Calculated maximum gap near the Fermi level and distance to the site's neighbours of point defects in crystals that contain silicon

Listed below are 18 point defects in crystals that contain silicon and their maximum gap near the Fermi level and distance to the site's neighbours, each computed in Quantum ESPRESSO 7.5 with PBE.

```
crystal    crystal structure                                            defect  max. gap near the Fermi level (eV)  mean distance to neighbours (Å)
TiSiN2O                   Cm                                           16.7% F                                 2.1                           1.9361
Hf2SiSnO8              I-4m2                        Ga-doped, cell of 48 atoms                                 3.2                           1.8467
Si2GeN4                   Pm                                          12.5% Sb                                 1.7                           2.0699
LuYSi2O7                  C2                                           7.14% N                                 3.4                           1.7145
Si5GeN8                  I-4                        Sb-doped, cell of 28 atoms                                 1.3                           2.1253
TiSi4C5                  R3m                         B-doped, cell of 40 atoms                                 0.5                           1.9865
Si11Ge                 P-4m2                                           4.55% B                                 0.4                           2.0818
SiGeN2O                   Cm                        Cl-doped, cell of 30 atoms                                 2.7                           2.3356
GeSiC2                   R3m                        In-doped, cell of 28 atoms                                 0.3                           2.2075
SiGeO4                   I-4                        Ga-doped, cell of 30 atoms                                 4.4                           1.8390
ZrHfSi2O8                I-4                        Ge-doped, cell of 24 atoms                                 4.2                           1.7694
MgSiN2                Pna2_1                                             25% B                                 3.7                           1.6057
HfPtSi          half-Heusler                                          12.5% Co                                 1.2                           2.5279
SiGe2                   P3m1                        Sb-doped, cell of 24 atoms                                 0.2                           2.6412
SiGe                      Pm                                          16.7% Sb                                 0.4                           2.6378
Mg4SiGe                 R-3m  25% Li, +1.6% biaxial strain in the (0001) plane                                 0.2                           2.7853
Mg2SiGeN4                 Pc                        Bi-doped, cell of 32 atoms                                 1.3                           2.2157
Si3Ge3N8                 P-6                         O-doped, cell of 28 atoms                                 2.4                           1.8285
```

The distances to the site's neighbours range from 1.6057 Å for MgSiN2 with 25% B to 2.7853 Å for Mg4SiGe with 25% Li. When the crystals are compared in pairs, the one with the larger maximum gap near the Fermi level usually has the smaller distance to the site's neighbours. A counterexample is Cl-doped SiGeN2O, whose maximum gap near the Fermi level (2.7 eV) is larger than that of B-doped TiSi4C5 (0.5 eV) but whose distance to the site's neighbours (2.3356 Å) is larger than the value for B-doped TiSi4C5 (1.9865 Å). Ga-doped SiGeO4 and LuYSi2O7 with 7.14% N likewise depart from the tendency. The maximum gap near the Fermi level of Ga-doped SiGeO4 is larger (4.4 eV versus 3.4 eV), but its distance to the site's neighbours of 1.8390 Å is larger than the 1.7145 Å obtained for LuYSi2O7 with 7.14% N. Averaged over the 11 crystals that contain germanium, the distance to the site's neighbours is 2.2516 Å. For the remaining crystals the mean is 1.9124 Å.